# Results for crystals of space group Cm: mean nearest-neighbour distance and formation energy

Scope: 10 crystals of space group Cm. Quantities: mean nearest-neighbour distance and formation energy. All were calculated with SevenNet-0 in SevenNet 0.13.0.

```
crystal	mean nearest-neighbour distance (Å)	formation energy (eV/atom)
Si4GeC3	1.856	0.5159
Ga6As5P	2.444	-0.3606
AlCo	2.431	-0.4701
MgSn2Pb2Te2Se3	2.874	-0.5538
Cd3Se2S	2.620	-0.6311
Al2InBN4	1.783	-0.6828
AlGaB2N4	1.671	-0.7887
YScAl2N4	2.075	-1.3764
BaSr3Mg2P3Cl3	2.698	-1.4216
Al3InCd2O8	1.967	-2.1046
```

The formation energy of Si4GeC3 is the highest in the set (0.5159 eV/atom). The formation energy of Al3InCd2O8 is the lowest (-2.1046 eV/atom). No clear link between the formation energy and the mean nearest-neighbour distance appears in these results.